## Computed Fermi velocity and volume per atom for a set of crystals that contain palladium

The following table collects Fermi velocity and volume per atom for 6 crystals that contain palladium. These are calculated values, obtained with LDA using GPAW 26.7.0.

| crystal | structure | mean Fermi velocity (×10⁵ m/s) | volume per atom (Å³) |
|---|---|---|---|
| LiIn2Pd | Heusler | 10.763 | 16.6 |
| CoPd | P-3m1 | 3.986 | 12.4 |
| Li2PdSb | F-43m | 8.313 | 15.1 |
| MnPd | CsCl type | 5.250 | 13.9 |
| CuPd2 | I4/mmm | 3.205 | 13.1 |
| AlCuPd2 | P4/mmm | 7.296 | 13.0 |

If we compare the volume per atom with the Fermi velocity, we see a general tendency for a larger volume per atom to come with a higher Fermi velocity. We should not read too much into this tendency. For MnPd the volume per atom is 13.9 Å³ and for AlCuPd2 it is 13.0 Å³, so MnPd has the larger volume per atom. Its Fermi velocity, however, is lower, at 5.250 ×10⁵ m/s against 7.296 ×10⁵ m/s. The Fermi velocity of LiIn2Pd, 10.763 ×10⁵ m/s, is the highest in the table, while that of CuPd2, 3.205 ×10⁵ m/s, is the lowest.